## Computed maximum gap near the Fermi level and distance to the site's neighbours across point defects in crystals that contain sulfur

The table below lists the maximum gap near the Fermi level and distance to the site's neighbours of 15 point defects in crystals that contain sulfur. All values were calculated with PBEsol in the unnamed plane-wave code.

| crystal | crystal structure | defect | max. gap near the Fermi level (eV) | mean distance to neighbours (Å) |
|---|---|---|---|---|
| Cu2ZnSnS4 | I-42m | Hf-doped, cell of 32 atoms | 0.255 | 2.40 |
| BeAg2SiS4 | I-4 | Sn-doped, cell of 40 atoms | 1.673 | 2.41 |
| CuCSN | R3m | Ge-doped, cell of 52 atoms | 1.428 | 1.68 |
| AlAgS2 | P3m1 | Sc-doped, cell of 36 atoms | 1.677 | 2.55 |
| Zn6TeSe3S2 | P2 | N-doped, cell of 24 atoms | 0.306 | 1.97 |
| ScTlS2 | P6_3/mmc | Cd-doped, +1% biaxial strain in the (0001) plane, cell of 32 atoms | 0.688 | 2.67 |
| WS2 | – | 14.3% V, sheet | 1.613 | 2.34 |
| Mg4TeS3 | Pm | Sb-doped, cell of 32 atoms | 0.958 | 2.77 |
| SnS2 | Fd-3m | 25% Si | 0.698 | 2.34 |
| Mg2AlAgS4 | I-42m | Zn-doped, cell of 40 atoms | 2.293 | 2.34 |
| CuSbS2 | Pnma | Pd-doped, cell of 32 atoms | 0.388 | 2.37 |
| Cd5TeSeS3 | R3m | I-doped, cell of 40 atoms | 0.317 | 2.97 |
| BaYCuS3 | Cmcm | Ag-doped, cell of 36 atoms | 1.067 | 2.50 |
| Cu2SiS3 | Cc | In-doped, cell of 36 atoms | 1.047 | 2.45 |
| Cd3Hg2SeS4 | I-4m2 | Sb-doped, cell of 30 atoms | 0.568 | 2.65 |

The maximum gap near the Fermi level spans from 0.255 eV for Hf-doped Cu2ZnSnS4 to 2.293 eV for Zn-doped Mg2AlAgS4. In these data the distance to the site's neighbours does not follow the maximum gap near the Fermi level in any evident way. For the 3 crystals that contain silver, the maximum gap near the Fermi level averages 1.881 eV. The others average 0.778 eV.